# Crystals that contain strontium: band gaps

The table lists the band gaps of 6 crystals that contain strontium, calculated with BLYP in SIESTA. Before these calculations, the structures had been relaxed with LDA. The mean atomic mass is not a calculated result. It follows from the formula.

```
crystal	structure	mean atomic mass (u)	band gap (eV)
BaSrTi2O6	Fm-3m	41.7	1.902
Sr2TiSnO6	P4/mmm	43.8	3.055
Sr2MgWO6	I4/m	47.9	3.088
Sr2NiWO6	I4/m	51.4	0.852
Sr2CoWO6	I4/m	51.4	0.000
Sr2CdWO6	I4/m	56.7	3.062
```

There is no clear relation between the band gap and the mean atomic mass of these crystals. Range of the band gap: from 0.000 eV for Sr2CoWO6 to 3.088 eV for Sr2MgWO6. The band gap of Sr2TiSnO6, 3.055 eV, is close to that of Sr2CdWO6, 3.062 eV. Their mean atomic masses, 43.8 u and 56.7 u, are not.